A table of surface energy and density of states near the Fermi level for films that contain tellurium

Here we look at 9 films that contain tellurium. For each one, PBEsol calculations in the unnamed code gave the surface energy and density of states near the Fermi level shown in the table.

```
crystal             crystal structure    film  surface energy (J/m²)  DOS within 0.2 eV of the Fermi level (states/eV per atom)
In3SbTe2(100)                    Immm   8.6 Å                    0.4                                                      0.285
GeSb2Te2Se2(11-20)               R-3m   8.5 Å                    0.3                                                      0.319
Cd4TeS3(11-20)                   R-3m   5.8 Å                    0.7                                                      0.417
CoTe2(010)                       Pnnm  12.4 Å                    0.5                                                      0.462
Cu3SbTe4(100)                   I-42m  15.1 Å                    0.5                                                      0.540
PtTe(10-10)                 NiAs type  14.6 Å                    0.5                                                      0.545
Sc5GeTe4(100)                    I4/m  13.7 Å                    0.9                                                      0.673
V2SbTeS(010)                   P2_1/m  11.6 Å                    1.1                                                      0.771
ScTe(11-20)                 NiAs type   6.1 Å                    0.9                                                      0.823
```

The highest density of states near the Fermi level in the table belongs to ScTe(11-20) (0.823 states/eV per atom), the lowest to In3SbTe2(100) (0.285 states/eV per atom). In most cases a crystal with a higher density of states near the Fermi level than another also has a higher surface energy. Not every pair follows this. For Cu3SbTe4(100) and Cd4TeS3(11-20) the density of states near the Fermi level is 0.540 states/eV per atom and 0.417 states/eV per atom, and the surface energy is 0.5 J/m² and 0.7 J/m², so Cu3SbTe4(100) has the higher density of states near the Fermi level but the lower surface energy.